**Crystals with the fluorite structure: density, lattice parameter a and Fermi velocity**

This data set contains 6 crystals with the fluorite structure. For each, SIESTA 5.4.2 with optB88-vdW provides the calculated density, lattice parameter a and Fermi velocity.

| crystal | density (g/cm³) | a (Å) | mean Fermi velocity (×10⁵ m/s) |
|---|---|---|---|
| ZrSe2 | 5.722 | 6.613 | 3.0 |
| IrO2 | 12.287 | 4.949 | 4.7 |
| RuSi2 | 5.492 | 5.734 | 5.3 |
| NiSi2 | 4.622 | 5.496 | 7.2 |
| CoSi2 | 4.864 | 5.397 | 7.3 |
| IrSi2 | 8.601 | 5.767 | 7.4 |

The table's largest lattice parameter a belongs to ZrSe2 (6.613 Å), its smallest to IrO2 (4.949 Å). Knowing the lattice parameter a of a crystal here tells little about its Fermi velocity.